Listed here are 8 crystals that contain carbon together with their density of states near the Fermi level and maximum atomic spin moment. The calculations used revPBE as implemented in SIESTA 5.4.2. Before these calculations, all structures had been relaxed with PBEsol. Unlike the other columns, the mean atomic mass needs no calculation beyond the formula.

```
crystal           DOS within 0.2 eV of the Fermi level (states/eV per atom)  mean atomic mass (u)  max. spin moment of an atom (μB)
V3C2F (P-4m2)                                                         0.757                  32.6                             0.736
Cr3C2F (P-4m2)                                                        0.490                  33.2                             1.439
Fe3C2F (P-4m2)                                                        0.569                  35.1                             1.169
TaV2CrC4 (C2/m)                                                       0.415                  47.9                             1.756
TaVCN (P4/mmm)                                                        0.659                  64.5                             0.645
FeRuTeC (Pmn2_1)                                                      0.722                  74.1                             1.822
FeSbTeC (Pmn2_1)                                                      0.670                  79.3                             2.229
FeIrTeC (Pmn2_1)                                                      0.577                  96.9                             1.829
```

The maximum atomic spin moment is largest for FeSbTeC and smallest for TaVCN, at 2.229 μB and 0.645 μB respectively. As a rule, the entries with a higher mean atomic mass are also those with a larger maximum atomic spin moment. The trend does not hold for TaVCN and Cr3C2F. Although the mean atomic mass of TaVCN is higher (64.5 u versus 33.2 u), its maximum atomic spin moment is smaller (0.645 μB versus 1.439 μB). Split by whether they contain tellurium, the crystals differ in mean maximum atomic spin moment: 1.960 μB for those 3, 1.149 μB for the others. V3C2F and Cr3C2F match closely in mean atomic mass (32.6 u, 33.2 u) and still differ clearly in maximum atomic spin moment (0.736 μB, 1.439 μB).